## Electron affinity and band gap of sheets that contain selenium

Tabulated are calculated electron affinity and band gap (PBEsol+D3(BJ), GPAW) for 8 sheets that contain selenium. Before these calculations, each structure was relaxed with PBE+D3(BJ).

| crystal | form | electron affinity (eV) | band gap (eV) |
|---|---|---|---|
| Ga2SeS | 2 layers | 4.049 | 1.676 |
| Sb2Se3 | 2 layers | 5.008 | 0.223 |
| InSe | turned 180°, Se over In | 4.488 | 1.018 |
| Bi2Se2S | parallel, Se over Se | 4.872 | 0.707 |
| Sb4Se3S3 | 2 layers | 5.111 | 0.292 |
| SnSe2 | 2 layers | 5.368 | 0.591 |
| BiSbSe3 | 2 layers | 4.865 | 0.364 |
| GaSe | 4 layers | 3.947 | 1.054 |

The band gap is largest for Ga2SeS, at 1.676 eV, and smallest for Sb2Se3, at 0.223 eV. Crystals with a larger electron affinity mostly have a smaller band gap. SnSe2 and Sb2Se3 run against this trend. The electron affinity of SnSe2 is larger (5.368 eV against 5.008 eV), but its band gap is larger (0.591 eV against 0.223 eV). A mean band gap of 0.293 eV holds for the 3 crystals that contain antimony, compared with 1.009 eV for the others.